We calculated the density and volume per atom of 12 crystals that contain tantalum with LDA, using SIESTA 5.4.2. The table collects the results. Mean atomic mass is given for reference. It is determined by the formula, not computed.

| crystal | structure | density (g/cm³) | mean atomic mass (u) | volume per atom (Å³) |
|---|---|---|---|---|
| TaNbCN | Pmn2_1 | 11.546 | 75 | 10.8 |
| TaAsI | P-6m2 | 9.621 | 128 | 22.0 |
| Ta3Pt | Pm-3n | 18.526 | 184 | 16.5 |
| TaTe2 | CdI2 type | 9.477 | 145 | 25.5 |
| TaNb | CsCl type | 13.224 | 137 | 17.2 |
| TaNbN2 | P3m1 | 9.933 | 75 | 12.6 |
| TaPtAs2Br2 | Pm | 8.819 | 114 | 21.5 |
| ZrTaC2 | P2/m | 10.661 | 74 | 11.5 |
| TiTaC2 | P4/mmm | 10.184 | 63 | 10.3 |
| TaAlRu2 | P4/mmm | 12.058 | 103 | 14.1 |
| TaW | P4/nmm | 18.708 | 182 | 16.2 |
| TaSiGe | P4mm | 10.489 | 94 | 14.9 |

Crystals with a larger volume per atom mostly have a higher mean atomic mass too. Ta3Pt and TaAsI are one counterexample. The volume per atom of TaAsI (22.0 Å³) is larger than that of Ta3Pt (16.5 Å³), but the mean atomic mass of TaAsI (128 u) is lower than that of Ta3Pt (184 u).

A further exception is TaPtAs2Br2 compared with TaW. By volume per atom, TaPtAs2Br2 comes out ahead with 21.5 Å³ against 16.2 Å³. Its mean atomic mass is nonetheless lower, 114 u against 182 u. Of the crystals here, 3 contain carbon. The volume per atom averages 10.9 Å³ among them and 17.8 Å³ among the rest. The volume per atom ranges from 10.3 Å³ for TiTaC2 up to 25.5 Å³ for TaTe2.